**Films that contain germanium: electron affinity, band gap and ionisation energy**

For 10 films that contain germanium, electron affinity, band gap and ionisation energy were calculated with PBE0@PBE in GPAW and are tabulated below. Before these calculations, each structure was relaxed with LDA.

| crystal | crystal structure | film | electron affinity (eV) | band gap (eV) | ionisation energy (eV) |
|---|---|---|---|---|---|
| Si3Ge(11-20) | P3m1 | 9.6 Å, H-capped | 2.788 | 2.55 | 5.34 |
| Si2GeN4(010) | P2_1/m | 5.9 Å | 3.650 | 3.73 | 7.38 |
| GeSe2(010) | Fdd2 | 15.5 Å | 3.681 | 3.02 | 6.71 |
| ZnGeAs2(110) | I-42d | 7.9 Å | 4.029 | 1.59 | 5.62 |
| Ge3Se2O4(101) | – | 7 Å, Se at the surface | 4.033 | 2.01 | 6.04 |
| Ge3N4(0001) | P6_3/m | 6.1 Å | 4.170 | 3.21 | 7.38 |
| Ge3S2O4(101) | – | 7 Å, S at the surface | 4.538 | 2.63 | 7.17 |
| SiGeO4(100) | Pmn2_1 | 6.9 Å | 4.779 | 3.85 | 8.63 |
| HfGeO4(100) | Cmmm | 6.5 Å | 5.402 | 4.34 | 9.74 |
| GeO2(101) | – | 7 Å, O at the surface | 5.709 | 3.55 | 9.26 |

The ionisation energy is highest for HfGeO4(100), at 9.74 eV, and lowest for Si3Ge(11-20), at 5.34 eV. Where the ionisation energy is higher, the band gap is usually larger too. Counter to this, the band gap of ZnGeAs2(110) (1.59 eV) is smaller than that of Si3Ge(11-20) (2.55 eV), although ZnGeAs2(110) has the higher ionisation energy (5.62 eV against 5.34 eV). Averaged over the 5 crystals that contain oxygen, the ionisation energy is 8.17 eV. The remaining crystals average 6.49 eV.